Calculated maximum atomic spin moment and gap between filled and empty levels of antimony-doped crystals

In this section we turn to 11 antimony-doped crystals, whose maximum atomic spin moment and gap between filled and empty levels were calculated with r2SCAN+rVV10 using the unnamed code and are set out in the table below. The geometries on which these values rest were obtained earlier by relaxation with r2SCAN.

```
crystal      crystal structure                             defect  max. spin moment of an atom (μB)  gap between filled and empty levels (eV)
GeNi2O4                 spinel         Sb-doped, cell of 28 atoms                             1.652                                     0.000
MgCu2SiSe4              Pmn2_1         Sb-doped, cell of 32 atoms                             0.156                                     0.000
GeSn2Se5S                    –  Sb-doped, sheet, cell of 27 atoms                             0.091                                     0.000
Sr4SnO6                   R-3c         Sb-doped, cell of 44 atoms                             0.184                                     0.046
Ag2SO3                  P2_1/c         Sb-doped, cell of 48 atoms                             0.169                                     0.062
CsCrS2                    R-3m         Sb-doped, cell of 28 atoms                             2.895                                     0.198
MnSiN2                  Pna2_1         Sb-doped, cell of 32 atoms                             3.908                                     0.416
SrGa2Te2Se2               Cccm         Sb-doped, cell of 28 atoms                             0.316                                     0.652
MgSe                  wurtzite         Sb-doped, cell of 48 atoms                             0.347                                     0.710
Al2SiGeO7                   Cm         Sb-doped, cell of 44 atoms                             0.165                                     1.120
Y2Si2O7                 P2_1/m         Sb-doped, cell of 44 atoms                             0.177                                     1.253
```

No clear connection between the gap between filled and empty levels and the maximum atomic spin moment can be made out in this table.